I ran PET-MAD-S 1.6 calculations in UPET 0.3.1 for 14 crystals that contain rubidium and collected their formation energy, density and transverse speed of sound in the table below. Mean atomic masses are taken from the formulas, not from the calculations.

```
crystal	structure	formation energy (eV/atom)	density (g/cm³)	transverse speed of sound (km/s)	mean atomic mass (u)
Rb3KZnP2	R3m	-0.509	2.694	1.591	60.40
CsRbBa2I6	Pmn2_1	-2.124	4.269	1.181	125.44
CsRb2KZr2F12	P3m1	-3.702	3.964	1.862	41.85
Cs2Rb2PI	R-3m	-0.818	3.033	1.006	99.11
Cs2Rb2Se3S3	Cm	-1.000	3.700	1.517	76.98
CsRbSCl6	P4_2/mmc	-1.240	2.963	1.638	51.46
Rb3KBi8	P-4m2	-0.364	7.385	1.203	163.95
RbK3ZnP2	R3m	-0.528	2.226	1.869	47.16
CsRb3Ba4I12	Pm	-2.118	4.257	1.184	123.07
Rb4ZnP2	R-3m	-0.504	2.907	1.519	67.03
Rb2Pd3Te4	Fddd	-0.732	5.738	1.143	111.18
Rb2CdI3Cl	Immm	-1.544	4.050	1.256	99.93
Cs2Rb2PCl	R-3m	-0.930	3.043	1.385	83.86
Cs4RbF5	C2/m	-2.880	4.514	1.602	71.21
```

I find the highest transverse speed of sound for RbK3ZnP2, 1.869 km/s, and the lowest transverse speed of sound for Cs2Rb2PI, 1.006 km/s. Crystals with a higher mean atomic mass tend to have a lower transverse speed of sound, though not in every case. An example against the trend: Rb3KBi8 has a higher mean atomic mass than Cs2Rb2PI, 163.95 u compared with 99.11 u, and still a higher transverse speed of sound, 1.203 km/s compared with 1.006 km/s.